# Table of densities of states near the Fermi level for crystals of four elements

I calculated the densities of states near the Fermi level for 9 crystals of four elements with optB88-vdW, using SIESTA, and list the results below. All structures used here had first been relaxed with LDA. The mean atomic mass is not a calculated result but follows directly from the formula.

```json
[
  {"crystal": "MgMn2BiSb", "structure": "P3m1", "mean atomic mass (u)": 92.98, "DOS within 0.2 eV of the Fermi level (states/eV per atom)": 0.99},
  {"crystal": "Fe2Ni2Pd3Ir", "structure": "Pmmm", "mean atomic mass (u)": 92.57, "DOS within 0.2 eV of the Fermi level (states/eV per atom)": 0.93},
  {"crystal": "MnFe2Ni2Pd3", "structure": "Pmmm", "mean atomic mass (u)": 75.41, "DOS within 0.2 eV of the Fermi level (states/eV per atom)": 0.91},
  {"crystal": "Fe2Ni2Pd3Rh", "structure": "Pmmm", "mean atomic mass (u)": 81.41, "DOS within 0.2 eV of the Fermi level (states/eV per atom)": 0.76},
  {"crystal": "LaMn2BiSb", "structure": "P3m1", "mean atomic mass (u)": 115.91, "DOS within 0.2 eV of the Fermi level (states/eV per atom)": 0.61},
  {"crystal": "Fe2CoNi2Pd3", "structure": "Pmmm", "mean atomic mass (u)": 75.91, "DOS within 0.2 eV of the Fermi level (states/eV per atom)": 0.61},
  {"crystal": "CoNiPd2Ge4", "structure": "Pm", "mean atomic mass (u)": 77.62, "DOS within 0.2 eV of the Fermi level (states/eV per atom)": 0.32},
  {"crystal": "BaMn2BiSb", "structure": "P3m1", "mean atomic mass (u)": 115.59, "DOS within 0.2 eV of the Fermi level (states/eV per atom)": 0.31},
  {"crystal": "Sr2ZrNbO6", "structure": "P4/mmm", "mean atomic mass (u)": 45.54, "DOS within 0.2 eV of the Fermi level (states/eV per atom)": 0.23}
]
```

Of all entries, MgMn2BiSb shows the highest density of states near the Fermi level (0.99 states/eV per atom) and Sr2ZrNbO6 the lowest (0.23 states/eV per atom). Sorting by mean atomic mass does not bring the density of states near the Fermi level into any clear order. I find a mean density of states near the Fermi level of 0.80 states/eV per atom for the 4 crystals that contain iron and of 0.49 states/eV per atom for the remainder.